The minimum optical phonon frequency, formation energy and bulk modulus of crystals that contain tin

Using MACE and the MACE-MPA-0 method, we computed the minimum optical phonon frequency, formation energy and bulk modulus for 15 crystals that contain tin, and the table gathers them in one place.

| crystal | min. optical phonon at Γ (cm⁻¹) | formation energy (eV/atom) | bulk modulus (GPa) |
|---|---|---|---|
| Si3SnC4 (P-43m) | 187.28 | 0.061 | 175.50 |
| SnO2 (P4_2/mnm) | 112.31 | -1.825 | 173.57 |
| AlCuSn2O6 (R3) | 63.63 | -1.780 | 165.59 |
| Cu4PdSn (C2) | 72.38 | -0.089 | 122.79 |
| Ni2AgSn (Pmm2) | 68.79 | 0.012 | 118.23 |
| Ni3CuSn2 (Immm) | 80.66 | -0.137 | 118.08 |
| VCu2Sn (Ama2) | 66.41 | 0.065 | 107.46 |
| Zr4Hf3Sn (Pmm2) | 43.87 | -0.113 | 102.46 |
| Si5Sn3 (R3m) | 46.60 | 0.141 | 71.03 |
| Mg2Sn2SeS3 (Pm) | 43.90 | -0.837 | 57.83 |
| SrAlSn (P6_3/mmc) | 40.33 | -0.449 | 43.39 |
| Cu4Hg2GeSnTe8 (Amm2) | 28.96 | -0.163 | 41.58 |
| Sn3P4 (P-43m) | 82.44 | 0.056 | 41.41 |
| GeSn6C (Pm) | 33.40 | 0.328 | 39.87 |
| Ba2Sn3 (Immm) | 38.23 | -0.586 | 29.43 |

Of all the crystals in the table, Si3SnC4 has the highest bulk modulus, at 175.50 GPa, and Ba2Sn3 has the lowest, at 29.43 GPa. The minimum optical phonon frequency and the bulk modulus are broadly linked, in that crystals with a higher minimum optical phonon frequency mostly show a higher bulk modulus. Compare Sn3P4 and AlCuSn2O6: the minimum optical phonon frequency is higher for Sn3P4 (82.44 cm⁻¹, against 63.63 cm⁻¹), while the bulk modulus is lower (41.41 GPa, against 165.59 GPa). Whether every crystal listed here can actually be made is a question these calculations do not answer, and some of them have so far existed only in theory.